### Calculated density and electronic permittivity of crystals that contain iodine

We calculated the density and electronic permittivity of 11 crystals that contain iodine with r2SCAN in the unnamed code. The results are collected in the table below.

| crystal | structure | density (g/cm³) | electronic relative permittivity |
|---|---|---|---|
| PbIF | P4/nmm | 7.0 | 5.14 |
| InTlPb2I6 | Amm2 | 5.9 | 6.13 |
| BaIF | P4/nmm | 5.3 | 3.47 |
| InI3O9 | P6_3 | 5.0 | 3.55 |
| In2Ag2IBr2Cl | P4mm | 4.5 | 4.46 |
| LiCuIBr | P3m1 | 4.3 | 3.95 |
| LiI | rock salt | 4.1 | 3.81 |
| NaI | rock salt | 3.7 | 3.16 |
| Cs2IBr | R-3m | 3.7 | 2.55 |
| RbI | rock salt | 3.5 | 2.64 |
| Na3CuI4 | P-43m | 3.4 | 3.02 |

PbIF has the highest density, 7.0 g/cm³. Na3CuI4 has the lowest, 3.4 g/cm³. When the crystals are compared by density, those with a higher density mostly also have a higher electronic permittivity. BaIF and LiCuIBr do not follow this tendency. BaIF has the higher density (5.3 g/cm³ against 4.3 g/cm³), but its electronic permittivity is lower (3.47 against 3.95).